### Results for silicon vacancies: defect formation energy, outward shift of the neighbours and maximum shift of a host atom

Using MACE at the MACE-MPA-0+D3(BJ) level, we obtain the defect formation energy, outward shift of the neighbours and maximum shift of a host atom of 7 silicon vacancies, listed in the table.

```
crystal     crystal structure                                      defect  defect formation energy (eV)  mean outward shift of neighbours (Å)  max. shift of a host atom (Å)
Ti2Pt2SiGe                R3m                Si vacancy, cell of 23 atoms                          3.58                                  0.03                            0.0
WSi2                   P6_222                Si vacancy, cell of 26 atoms                          1.01                                 -0.04                            0.1
Si5GeN8                    Pm  Si vacancy (site 5 of 5), cell of 27 atoms                         11.90                                  0.05                            0.2
SiC                      P3m1  Si vacancy (site 1 of 5), cell of 39 atoms                          6.55                                  0.14                            0.2
In2Si2O7                 C2/m                Si vacancy, cell of 32 atoms                         14.90                                 -0.05                            0.3
Si5P6O25                  R-3  Si vacancy (site 3 of 3), cell of 35 atoms                         14.52                                 -0.10                            0.3
YTaSi2O8                I-4m2  Si vacancy (site 1 of 2), cell of 35 atoms                         11.69                                 -0.24                            0.6
```

- In most cases a larger maximum shift of a host atom comes with a higher defect formation energy.
- A comparison of the Si vacancy in YTaSi2O8 and the Si vacancy in In2Si2O7 runs against this tendency. The Si vacancy in YTaSi2O8 has the larger maximum shift of a host atom of the two (0.6 Å against 0.3 Å), while its defect formation energy (11.69 eV) is lower than that of the Si vacancy in In2Si2O7 (14.90 eV).
- The largest value of the maximum shift of a host atom belongs to the Si vacancy in YTaSi2O8 (0.6 Å) and the smallest to the Si vacancy in Ti2Pt2SiGe (0.0 Å).

We treat all defects as neutral and compute their energies for atoms exchanged with the pure elements.